## Maximum atomic spin moment, density of states near the Fermi level and defect formation energy in point defects in crystals that contain nickel

This table gives calculated values of the maximum atomic spin moment, density of states near the Fermi level and defect formation energy for 8 point defects in crystals that contain nickel. The calculations were carried out with PBEsol in VASP.

```
crystal      crystal structure                                                       defect  max. spin moment of an atom (μB)  DOS within 0.4 eV of the Fermi level (states/eV per atom)  defect formation energy (eV)
Al3FeCo2Ni2               I4mm                                 Ni vacancy, cell of 31 atoms                             2.741                                                      0.615                          1.33
NiO                  rock salt                                 Ni vacancy, cell of 31 atoms                             0.812                                                      0.852                         −2.66
Cr2CoNiSb2                 R3m  Co-on-Cr antisite (next to 1 Co and 3 Ni), cell of 24 atoms                             2.926                                                      0.959                          0.30
MnCo4Ni3                 P-4m2                                 Mn vacancy, cell of 31 atoms                             2.901                                                      1.281                          2.03
CoNi3                     Cmmm                          Ni-on-Co antisite, cell of 32 atoms                             1.692                                                      1.347                         −0.08
Ni2Pt                     Immm                                 Pt vacancy, cell of 26 atoms                             0.763                                                      1.456                          2.02
Ni2Pd                    P-3m1                          Pd-on-Ni antisite, cell of 27 atoms                             0.753                                                      1.471                         −0.27
Th2Ni17               P6_3/mmc           Ni-on-Th antisite (18-fold site), cell of 38 atoms                             0.570                                                      1.514                          5.50
```

In this set, the Co-on-Cr antisite in Cr2CoNiSb2 stands at the top in maximum atomic spin moment, with 2.926 μB, and the Ni-on-Th antisite in Th2Ni17 at the bottom, with 0.570 μB. The maximum atomic spin moment and the density of states near the Fermi level tend to move in opposite directions: most crystals with a larger maximum atomic spin moment have a lower density of states near the Fermi level. Not every pair follows this rule. With 2.926 μB against 2.741 μB, the Co-on-Cr antisite in Cr2CoNiSb2 has a larger maximum atomic spin moment than the Ni vacancy in Al3FeCo2Ni2, but its density of states near the Fermi level is higher: 0.959 states/eV per atom compared with 0.615 states/eV per atom. Of the crystals listed, 4 contain cobalt. Their mean maximum atomic spin moment is 2.565 μB, while the mean for all others is 0.725 μB. The defect energies are for neutral defects, with atoms exchanged with the pure elements.